### Calculated values of Poisson's ratio and mean nearest-neighbour distance for crystals that contain tin

We calculated the Poisson's ratio and mean nearest-neighbour distance of 14 crystals that contain tin with MACE-MPA-0, running MACE 0.3.16, and the values are set out in the table below.

| crystal | Poisson's ratio | mean nearest-neighbour distance (Å) |
|---|---|---|
| ZrHfSn2O8 (P-4m2) | 0.40 | 2.078 |
| Ba2Sn3O8 (C2/m) | 0.34 | 2.170 |
| SiSn3O8 (Immm) | 0.29 | 1.918 |
| BaSrZrSnO6 (P4/nmm) | 0.25 | 2.253 |
| ZnCdSn2O6 (Cm) | 0.27 | 2.049 |
| Ca3SnO (Pm-3m) | 0.21 | 2.636 |
| Sn3PbS4 (R-3m) | 0.32 | 2.936 |
| SiGeSn2O8 (Immm) | 0.26 | 1.878 |
| LiSnNO (Pca2_1) | 0.26 | 1.995 |
| MgZn2SnO4 (Pm) | 0.38 | 2.025 |
| ZnSnSb2 (I-42d) | 0.34 | 2.708 |
| CsKSnH6O6 (R3) | 0.37 | 1.314 |
| CaSnO3 (cubic perovskite) | 0.27 | 2.202 |
| WGeSn (C2/m) | 0.29 | 2.755 |

Of all the crystals listed, ZrHfSn2O8 had the highest Poisson's ratio and Ca3SnO the lowest. No clear relation between the mean nearest-neighbour distance and the Poisson's ratio appeared in this table.